This table covers 8 crystals that contain niobium and gives elastic constant C11 and static permittivity for each. The values come from PBEsol calculations run in VASP.

| crystal | structure | C11 (GPa) | static relative permittivity |
|---|---|---|---|
| Na3NbS4 | P-43m | 21.9 | 3 |
| LiNbCl6 | R-3 | 24.9 | 16 |
| LaNbSiGeO8 | I-4m2 | 293.9 | 20 |
| K2NbSbO6 | Fm-3m | 395.5 | 22 |
| KBaNbPbO6 | F-43m | 281.0 | 37 |
| NbNO5 | P4/nmm | 408.9 | 38 |
| BaNaNbSnO6 | F-43m | 329.4 | 46 |
| Sr2ScNbO6 | Fm-3m | 328.2 | 235 |

The elastic constant C11 ranges from 21.9 GPa for Na3NbS4 to 408.9 GPa for NbNO5. Elastic constant C11 and static permittivity go together, as a rule. A higher elastic constant C11 mostly comes with a higher static permittivity. K2NbSbO6 and Sr2ScNbO6 go against this. K2NbSbO6 has the higher elastic constant C11 (395.5 GPa against 328.2 GPa) but the lower static permittivity (22 against 235). Compare BaNaNbSnO6 (elastic constant C11 329.4 GPa, static permittivity 46) with Sr2ScNbO6 (elastic constant C11 328.2 GPa, static permittivity 235). The elastic constant C11 is nearly equal, the static permittivity is not.